## Table of volume per atom and density for crystals that contain sulfur

Calculations with PET-MAD-S 1.6+D3(BJ) in UPET 0.3.1 gave the volume per atom and density of 9 crystals that contain sulfur. The table shows the results. Unlike the other columns, the mean atomic mass is not computed. It is fixed by the formula.

```
crystal    structure  volume per atom (Å³)  mean atomic mass (u)  density (g/cm³)
WTeS             R3m                 21.26                   114             8.94
W4SeS7          P3m1                 18.27                    87             7.87
CdHg2S3           Cm                 25.48                   102             6.62
La2PbS4        I-42d                 24.04                    88             6.05
Ga4Te3S         P3m1                 27.95                    87             5.15
Cd4SeS3        P-43m                 25.79                    78             5.03
GeSnSe2S2       P3m1                 22.79                    69             5.02
Zn4TeSeS2       P3m1                 22.14                    67             4.99
In2S3           R-3m                 22.27                    65             4.86
```

The volume per atom and the density show no clear relation in this table. Density is the mean atomic mass divided by the volume per atom. With mass in u and volume in Å³, the quotient times 1.6605 gives g/cm³. The smallest volume per atom belongs to W4SeS7 (18.27 Å³). The largest belongs to Ga4Te3S (27.95 Å³).